# Calculated density of states near the Fermi level, elastic constant C33 and Fermi velocity of crystals that contain selenium

The table lists the density of states near the Fermi level, elastic constant C33 and Fermi velocity of 6 crystals that contain selenium, all calculated with PBE+D3(BJ) in the unnamed code.

| crystal | structure | DOS within 0.2 eV of the Fermi level (states/eV per atom) | C33 (GPa) | mean Fermi velocity (×10⁵ m/s) |
|---|---|---|---|---|
| GeSe2 | CdI2 type | 0.28 | 28 | 3.31 |
| Ni2TeSe | P4mm | 0.91 | 79 | 3.61 |
| TiSe2 | CdI2 type | 0.31 | 62 | 4.18 |
| NbSe2 | CdI2 type | 0.54 | 65 | 5.14 |
| TaSe2 | CdI2 type | 0.48 | 61 | 5.72 |
| GaSe | P6_3/mmc | 0.38 | 37 | 6.96 |

As a rule, though not without exceptions, a higher elastic constant C33 goes with a higher density of states near the Fermi level in this table. TiSe2 and TaSe2 go against the tendency. With 62 GPa against 61 GPa, the elastic constant C33 of TiSe2 is higher, while its density of states near the Fermi level, 0.31 states/eV per atom, is lower than that of TaSe2, 0.48 states/eV per atom. The highest elastic constant C33 belongs to Ni2TeSe (79 GPa), the lowest elastic constant C33 to GeSe2 (28 GPa).